### Crystals that contain germanium, calculated effective electron mass, band gap and effective hole mass

Calculations with PBEsol+U in SIESTA gave effective electron mass, band gap and effective hole mass for 7 crystals that contain germanium, as tabulated below. The calculations used structures previously relaxed with PBE. The mean atomic mass column is derived from the formula and was not calculated.

| crystal | electron mass (mₑ) | mean atomic mass (u) | band gap (eV) | hole mass (mₑ) |
|---|---|---|---|---|
| Ti2ZnGeO6 (R3) | 1.762 | 32.97 | 1.7 | 3.784 |
| SiGeO4 (P-3m1) | 0.512 | 27.45 | 3.4 | 1.808 |
| TiCd2GeO6 (R3) | 0.315 | 44.13 | 2.1 | 1.278 |
| ZrTiGe2O6 (I4mm) | 0.443 | 38.03 | 1.6 | 0.722 |
| Li8SiGeO8 (Amm2) | 0.619 | 15.79 | 4.3 | 2.886 |
| Mg2TiGeO6 (R3) | 1.287 | 26.51 | 3.4 | 1.652 |
| HfGe3O8 (P2/m) | 0.236 | 43.70 | 1.0 | 1.518 |

Effective hole mass and effective electron mass tend to rise together: where effective hole mass is larger, effective electron mass is usually larger. HfGe3O8 and ZrTiGe2O6 run against this tendency. HfGe3O8 has the larger effective hole mass, 1.518 mₑ against 0.722 mₑ, yet its effective electron mass is smaller: 0.236 mₑ against 0.443 mₑ. Values of effective hole mass range from 0.722 mₑ for ZrTiGe2O6 to 3.784 mₑ for Ti2ZnGeO6.